## Data set on crystals of three elements: band gaps

This section reports the band gaps of 9 crystals of three elements. The values were calculated with the unnamed plane-wave code, using r2SCAN. These calculations start from structures relaxed with a different method, r2SCAN+D3(BJ). No calculation is involved in the mean atomic mass, which is determined by the formula.

| crystal | band gap (eV) | mean atomic mass (u) |
|---|---|---|
| Nb3SeS5 (R3) | 0.0 | 57.55 |
| TaMo4Se10 (P1) | 0.0 | 90.30 |
| ScAgO2 (P4/mmm) | 0.0 | 46.21 |
| Zr3TiSe8 (Pmm2) | 0.6 | 79.44 |
| MoSeS (R3m) | 0.9 | 68.99 |
| WMoS4 (P-3m1) | 1.0 | 68.01 |
| H2Se6C7 (P-1) | 1.0 | 37.33 |
| In2SeS (P6_3mc) | 1.1 | 85.17 |
| TaBr3O (C2/m) | 2.1 | 87.33 |

No tendency linking the band gap to the mean atomic mass could be identified from these data.